Effective hole mass and effective electron mass of crystals that contain selenium

The table below lists the effective hole mass and effective electron mass of 10 crystals that contain selenium, calculated with r2SCAN+D4 in VASP. The structures used were not relaxed with the present method but had been relaxed earlier with PBE+D3(BJ). Unlike the other columns, the mean atomic mass is taken from the formula rather than from the calculations.

| crystal | hole mass (mₑ) | mean atomic mass (u) | electron mass (mₑ) |
|---|---|---|---|
| GaInSeS (P3m1) | 0.286 | 73.9 | 0.16 |
| Ga8Te3Se3S2 (P3m1) | 0.288 | 77.6 | 0.16 |
| GaIn3Se3S (P3m1) | 0.254 | 85.4 | 0.13 |
| GaInSe2 (P-3m1) | 0.221 | 85.6 | 0.12 |
| GaIn3Se4 (P3m1) | 0.211 | 91.3 | 0.11 |
| Sb4TeSe3S2 (Cm) | 0.334 | 91.6 | 0.57 |
| In6TeSe4S (Cm) | 0.216 | 97.0 | 0.11 |
| GaInTeSe (P-6m2) | 0.176 | 97.8 | 0.10 |
| Bi2Sb6Te6Se5S (Pm) | 0.170 | 117.1 | 0.15 |
| BiSbTeSe2 (R3m) | 0.128 | 123.3 | 0.14 |

A higher mean atomic mass mostly goes together with a smaller effective hole mass in this table. An exception is found for Sb4TeSe3S2 and GaIn3Se3S: Sb4TeSe3S2 has the higher mean atomic mass of the two (91.6 u against 85.4 u), yet its effective hole mass is larger (0.334 mₑ against 0.254 mₑ). Although the mean atomic mass is nearly equal for GaIn3Se4 (91.3 u) and Sb4TeSe3S2 (91.6 u), their effective hole mass differs clearly: 0.211 mₑ against 0.334 mₑ.